### Calculated volume per atom and density of crystals that contain nickel

This table gives calculated values of the volume per atom and density for 12 crystals that contain nickel. The calculations used PBE as implemented in Quantum ESPRESSO. The mean atomic mass in the table is not a result of the calculations but follows directly from the chemical formula.

| crystal | structure | volume per atom (Å³) | mean atomic mass (u) | density (g/cm³) |
|---|---|---|---|---|
| LaNi2Ge2 | I4/mmm | 17.654 | 80.3 | 7.554 |
| LaCoNiGe2 | P4/nmm | 17.526 | 80.4 | 7.614 |
| NiRhMo6 | Pm-3 | 14.979 | 92.2 | 10.217 |
| In3Ni8Bi | P-6m2 | 14.539 | 85.2 | 9.737 |
| Al2NiW | Heusler | 13.931 | 74.1 | 8.836 |
| NiPtSi2 | Pmn2_1 | 13.854 | 77.5 | 9.288 |
| NiSi | NiAs type | 12.873 | 43.4 | 5.597 |
| Al2CoNi | P4/mmm | 11.886 | 42.9 | 5.993 |
| FeNi6Pt | Fm-3m | 11.714 | 75.4 | 10.687 |
| Ni4SiGe | Pmmn | 11.479 | 55.9 | 8.088 |
| Al3Ni9C | P4/mmm | 11.143 | 47.8 | 7.121 |
| Ni6SiGe | P4/mmm | 11.105 | 56.6 | 8.465 |

- Of the crystals in the table, LaNi2Ge2 has the largest volume per atom at 17.654 Å³, and Ni6SiGe has the smallest, at 11.105 Å³.
- On the whole, the volume per atom and the mean atomic mass rise together: where the volume per atom is larger, the mean atomic mass is mostly higher too.
- One counterexample is Al2CoNi, whose volume per atom of 11.886 Å³ is larger than that of Ni6SiGe (11.105 Å³), although its mean atomic mass, 42.9 u, is lower than the 56.6 u of Ni6SiGe.
- LaNi2Ge2 is another exception: it has the larger volume per atom (17.654 Å³ against 14.979 Å³ for NiRhMo6), yet its mean atomic mass is lower, at 80.3 u compared with 92.2 u.
- Al2CoNi and FeNi6Pt have nearly the same volume per atom (11.886 Å³ and 11.714 Å³) but clearly different values of the mean atomic mass: 42.9 u and 75.4 u.